Here we summarize PBEsol+D3(BJ) calculations in GPAW of the minimum direct gaps for 10 crystals of four elements. Structure relaxation had been done separately, with PBEsol. Unlike the other columns, the mean atomic mass is taken from the formula rather than calculated.

```
crystal      structure  mean atomic mass (u)  minimum direct gap (eV)
SiGeN2O             Cc                  28.9                      3.9
NaP2HO6            R32                  18.2                      1.8
NaLiCu2O2         Immm                  31.5                      1.6
Sr2InPO6         Fm-3m                  41.7                      1.4
SiGeSn2O8         Cmm2                  38.8                      1.4
Al3InAs3P           Cm                  56.4                      1.4
Al2Ga2As3P          Cm                  56.1                      1.0
Mg2CdHgTe4          Cm                 109.0                      1.0
LiGaHg2Te4         I-4                 123.5                      0.5
Ga2In4As3P3         Cm                  76.4                      0.2
```

The minimum direct gap is largest for SiGeN2O, with 3.9 eV, and smallest for Ga2In4As3P3, with 0.2 eV. Crystals with a larger minimum direct gap mostly have a lower mean atomic mass, though the trend is not strict. Compare SiGeN2O and NaP2HO6. The minimum direct gap is larger for SiGeN2O (3.9 eV against 1.8 eV), but the mean atomic mass of SiGeN2O is higher (28.9 u against 18.2 u), contrary to the trend. If we split the table, the 3 crystals that contain gallium come to a mean minimum direct gap of 0.6 eV, compared with 1.8 eV for the remaining ones.